Calculations with r2SCAN+rVV10 in VASP gave lattice parameter a, density and formation energy for 6 crystals of space group P6_3/mmc that contain carbon. The table collects the results. Unlike the other columns, the mean atomic mass follows directly from the formula.

\begin{tabular}{lrrrr}
\hline
crystal & a (Å) & density (g/cm³) & formation energy (eV/atom) & mean atomic mass (u) \\
\hline
Cr2GeC & 2.9112 & 7.18 & 0.03 & 47.2 \\
Cr2GaC & 2.8410 & 7.13 & -0.05 & 46.4 \\
SnC & 3.5731 & 5.26 & 1.26 & 65.4 \\
GeC & 3.2144 & 4.33 & 0.80 & 42.3 \\
Ti3AlC2 & 3.0671 & 4.27 & -0.93 & 32.4 \\
SiC & 3.0781 & 2.25 & 0.20 & 20.0 \\
\hline
\end{tabular}

In most pairs of crystals, the one with the larger lattice parameter a also has the higher formation energy. One exception is Ti3AlC2. Its lattice parameter a of 3.0671 Å exceeds the 2.9112 Å of Cr2GeC. Its formation energy, -0.93 eV/atom, is nevertheless lower than the 0.03 eV/atom of Cr2GeC. The lattice parameter a is largest for SnC (3.5731 Å). It is smallest for Cr2GaC (2.8410 Å).